Calculated band gap, electron affinity and ionisation energy of films with (10-10) faces

This table contains 16 films with (10-10) faces together with their band gap, electron affinity and ionisation energy, each calculated with PBE as implemented in CP2K 2026.2. Prior to these calculations, the crystal structures were relaxed with PBEsol.

| crystal | crystal structure | film | band gap (eV) | electron affinity (eV) | ionisation energy (eV) |
|---|---|---|---|---|---|
| ZrSiC2(10-10) | P6_3mc | 8.5 Å | 0.2 | 2.890 | 3.1 |
| Ge(10-10) | P6_3/mmc | 13.8 Å, H-capped | 0.5 | 3.213 | 3.7 |
| Sc2GaN3(10-10) | P-3m1 | 8.1 Å | 0.8 | 3.385 | 4.2 |
| Sc2AlGa3N6(10-10) | P31m | 4.9 Å | 1.5 | 2.705 | 4.2 |
| Sc2Al3InN6(10-10) | P31m | 14.8 Å | 2.1 | 2.142 | 4.3 |
| ScAlN2(10-10) | R-3m | 3.5 Å | 1.7 | 2.718 | 4.4 |
| TiSiC2(10-10) | P6_3mc | 11.2 Å | 0.5 | 4.379 | 4.9 |
| SiC(10-10) | wurtzite | 13.3 Å, H-capped | 2.7 | 2.244 | 4.9 |
| MgO(10-10) | wurtzite | 11.4 Å | 2.7 | 2.526 | 5.2 |
| Al6SbAs3P2(10-10) | P31m | 12.0 Å | 1.6 | 3.769 | 5.3 |
| GaN(10-10) | wurtzite | 8.3 Å | 1.7 | 4.007 | 5.7 |
| ZnO(10-10) | wurtzite | 8.4 Å | 1.1 | 4.738 | 5.8 |
| ZnS(10-10) | wurtzite | 9.8 Å | 2.4 | 3.591 | 5.9 |
| CsRbCl2(10-10) | P-3m1 | 12.0 Å | 4.5 | 1.717 | 6.2 |
| LiBr(10-10) | wurtzite | 3.6 Å | 5.4 | 1.892 | 7.3 |
| AlF3(10-10) | R-3c | 5.7 Å | 6.0 | 3.976 | 9.9 |

AlF3(10-10) has the largest band gap of all entries, 6.0 eV, while ZrSiC2(10-10) has the smallest band gap, 0.2 eV. For most pairs of crystals in the table, the one with the larger band gap also has the higher ionisation energy. Although the band gap of Sc2Al3InN6(10-10) (2.1 eV) is larger than that of ZnO(10-10) (1.1 eV), the ionisation energy of Sc2Al3InN6(10-10) (4.3 eV) is lower than that of ZnO(10-10) (5.8 eV).